## Volume per atom and formation energy of crystals that contain lead, computed values

The volume per atom and formation energy of the 9 crystals that contain lead in the following table are calculated values, obtained with r2SCAN as implemented in the unnamed plane-wave code. The mean atomic mass listed in the table is not a result of the calculations but follows directly from the chemical formula.

```
crystal              volume per atom (Å³)  formation energy (eV/atom)  mean atomic mass (u)
LiPbBO4 (I-4)                        11.6                       -1.80                    41
TiNi4PbO8 (F-43m)                    11.0                       -1.59                    44
Si7Ge4Pb (Cm)                        22.3                        0.12                    58
SrCuPbO3 (C2/c)                      14.7                       -1.63                    68
Cs3Sr2PbCl9 (P-3m1)                  36.6                       -2.34                    73
HfTiPb2N4 (Pmc2_1)                   17.0                       -0.80                    87
PbS2 (Fd-3m)                         26.4                       -0.10                    90
Cd3PbTe4 (Pm-3m)                     29.8                       -0.40                   132
SnPb3Se4 (C2/m)                      28.9                       -0.61                   132
```

- The volume per atom is largest for Cs3Sr2PbCl9, at 36.6 Å³, and smallest for TiNi4PbO8, at 11.0 Å³.
- In general, a larger volume per atom goes along with a higher mean atomic mass in this set.
- The tendency does not hold for every pair. Cs3Sr2PbCl9 has the larger volume per atom (36.6 Å³ against 26.4 Å³ for PbS2), yet its mean atomic mass of 73 u is lower than that of PbS2, at 90 u.
- Taken separately, the 3 crystals that contain oxygen average 12.4 Å³ in volume per atom, and the rest average 26.8 Å³.

Calculations of this kind do not show whether all of these crystals can actually be made, and some of them exist only on paper.